Calculated effective hole mass and band gap across crystals that contain oxygen

Using PBE+rVV10L in VASP, we calculated the effective hole mass and band gap of 10 crystals that contain oxygen, and the results are listed below. Before these calculations, the crystal structures were relaxed with PBE. Mean atomic mass needs no calculation of the crystal. It is fixed by the formula.

| crystal | structure | mean atomic mass (u) | hole mass (mₑ) | band gap (eV) |
|---|---|---|---|---|
| Sr2ZrTiO6 | Amm2 | 41 | 1.4 | 2.82 |
| YAlO3 | cubic perovskite | 33 | 0.7 | 2.82 |
| Sr2HfTiO6 | Amm2 | 50 | 1.4 | 2.79 |
| TiSnPb2O6 | R3m | 68 | 0.9 | 2.48 |
| La2MgO4 | I4/mmm | 52 | 1.9 | 2.44 |
| MgAlInO4 | R3m | 33 | 2.6 | 2.41 |
| ZrHf2Pb3O9 | Cmm2 | 81 | 0.6 | 2.19 |
| ZrTi2Pb3O9 | Cmm2 | 64 | 0.6 | 2.15 |
| ScNbO4 | Cmmm | 34 | 2.2 | 2.04 |
| Ti2GePbO6 | I4mm | 47 | 0.9 | 1.66 |

No clear pattern connects band gap with mean atomic mass across the table. Of the crystals listed, 4 contain lead. Their mean band gap is 2.12 eV, while the others have a mean of 2.55 eV.